On the longitudinal speed of sound, maximum zone-centre phonon frequency without LO shift, minimum optical phonon frequency and Poisson's ratio of crystals of space group Imma

The table below lists the longitudinal speed of sound, maximum zone-centre phonon frequency without LO shift, minimum optical phonon frequency and Poisson's ratio of 11 crystals of space group Imma, as calculated with SevenNet-l3i5 in SevenNet 0.13.0.

```
crystal   longitudinal speed of sound (km/s)  max. phonon at Γ, no LO shift (cm⁻¹)  min. optical phonon at Γ (cm⁻¹)  Poisson's ratio
VSbSe4                                   2.9                                228.90                          −112.11           0.3419
MnCoIr                                   4.7                                423.44                           −83.44           0.2842
ScFeCo                                   4.8                                254.65                           102.02           0.3505
TiCoIr                                   4.9                                326.15                           −77.54           0.3617
GaBiO3                                   5.0                                631.09                           −98.38           0.3297
TaCoIr                                   5.0                                322.63                           −48.96           0.3681
BaYO3                                    5.2                                618.10                            51.78           0.3371
CoIrMo                                   5.4                                369.29                           −96.32           0.3213
LaYHf2O7                                 6.1                                755.43                           −86.97           0.2747
TiMoN                                    6.9                                604.10                           135.22           0.3280
CdAl2O4                                  7.6                                700.50                            31.30           0.3212
```

The table showed a tendency for the Poisson's ratio to be lower in crystals where the maximum zone-centre phonon frequency without LO shift was higher. One exception was GaBiO3, whose maximum zone-centre phonon frequency without LO shift of 631.09 cm⁻¹ was higher than the 423.44 cm⁻¹ of MnCoIr, while its Poisson's ratio, 0.3297, was higher than that of MnCoIr, 0.2842. No crystal in the table exceeded TaCoIr in Poisson's ratio (0.3681), and none fell below LaYHf2O7 (0.2747).

Negative entries in the phonon table marked imaginary frequencies. Where one appeared, the structure was not stable in the form that had been computed.